## Crystals that contain mercury: longitudinal speed of sound, volume per atom and elastic constant C33

The longitudinal speed of sound, volume per atom and elastic constant C33 given here for 12 crystals that contain mercury are computed values. They come from SevenNet-l3i5 calculations carried out with SevenNet 0.13.0. The calculations do not establish that each crystal can be made. Some of the crystals exist only on paper.

| crystal | structure | longitudinal speed of sound (km/s) | volume per atom (Å³) | C33 (GPa) |
|---|---|---|---|---|
| Hg5Te4Se | I-4m2 | 2.63 | 35.683 | 43 |
| ZnCd2HgTe4 | P3m1 | 2.97 | 34.867 | 66 |
| Zn2CdHg3Te6 | P3m1 | 2.86 | 34.386 | 68 |
| Zn2CdHg3Se6 | P3m1 | 3.17 | 28.293 | 82 |
| Hg4SeS3 | P3m1 | 2.97 | 28.035 | 74 |
| Hg7SeS6 | R3m | 3.02 | 27.607 | 73 |
| Al2Hg3S6 | R3 | 3.31 | 25.518 | 64 |
| Zn2CdHg3S6 | P3m1 | 3.61 | 24.591 | 99 |
| Zn5Hg2TeS6 | R3m | 3.93 | 23.405 | 106 |
| Ba2MnHgO4 | P4/mmm | 2.99 | 18.573 | 26 |
| HgPbO3 | R32 | 3.67 | 15.282 | 124 |
| ZnHgO2 | P3m1 | 3.94 | 15.186 | 200 |

The longitudinal speed of sound generally increases with the elastic constant C33. This holds for most, though not necessarily all, of the crystals. An example against the trend is Hg4SeS3. Its elastic constant C33 of 74 GPa exceeds the 64 GPa of Al2Hg3S6. Its longitudinal speed of sound of 2.97 km/s is nonetheless lower than that of Al2Hg3S6, which is 3.31 km/s.